We compute the outward shift of the neighbours, maximum gap near the Fermi level, defect formation energy and maximum shift of a host atom of 9 indium vacancies in crystals that contain nitrogen with r2SCAN, using VASP, and collect the results in the table.

| crystal | crystal structure | defect | mean outward shift of neighbours (Å) | max. gap near the Fermi level (eV) | defect formation energy (eV) | max. shift of a host atom (Å) |
|---|---|---|---|---|---|---|
| Sc3InN4 | I4/mmm | In vacancy, cell of 31 atoms | 0.1 | 0.83 | 5.116 | 0.084 |
| YSc2InN4 | R-3m | In vacancy, cell of 31 atoms | 0.1 | 1.29 | 5.662 | 0.116 |
| AlIn2N3 | P3m1 | In vacancy (site 2 of 2), cell of 23 atoms | 0.1 | 0.65 | 5.725 | 0.183 |
| YScInN3 | P3m1 | In vacancy, cell of 23 atoms | 0.1 | 1.82 | 5.763 | 0.136 |
| ScAl2InN4 | P3m1 | In vacancy, cell of 31 atoms | 0.1 | 0.60 | 5.815 | 0.166 |
| InAlN2 | P3m1 | In vacancy, cell of 35 atoms | 0.0 | 0.44 | 5.893 | 0.217 |
| GaInN2 | P3m1 | In vacancy, cell of 35 atoms | 0.1 | 0.38 | 6.073 | 0.197 |
| AlIn5N6 | P3m1 | In vacancy (site 2 of 5), cell of 35 atoms | 0.2 | 0.22 | 6.467 | 0.224 |
| ScInN2 | Pmc2_1 | In vacancy, cell of 31 atoms | 0.2 | 1.01 | 6.668 | 0.210 |

Of all entries, the In vacancy in YScInN3 has the largest maximum gap near the Fermi level, at 1.82 eV, and the In vacancy in AlIn5N6 has the smallest, at 0.22 eV. A larger maximum shift of a host atom tends to go with a smaller maximum gap near the Fermi level in this set. One exception involves the In vacancy in ScInN2 and the In vacancy in ScAl2InN4. The maximum shift of a host atom of the In vacancy in ScInN2 is larger (0.210 Å against 0.166 Å), but its maximum gap near the Fermi level is larger (1.01 eV against 0.60 eV). The tendency also fails for the In vacancy in YScInN3 and the In vacancy in Sc3InN4. Here the In vacancy in YScInN3 reaches 0.136 Å in maximum shift of a host atom against 0.084 Å for the In vacancy in Sc3InN4, so its maximum shift of a host atom is larger, yet its maximum gap near the Fermi level is larger, with 1.82 eV against 0.83 eV.

All defects here carry no charge. Their energies assume that atoms are exchanged with the pure elements.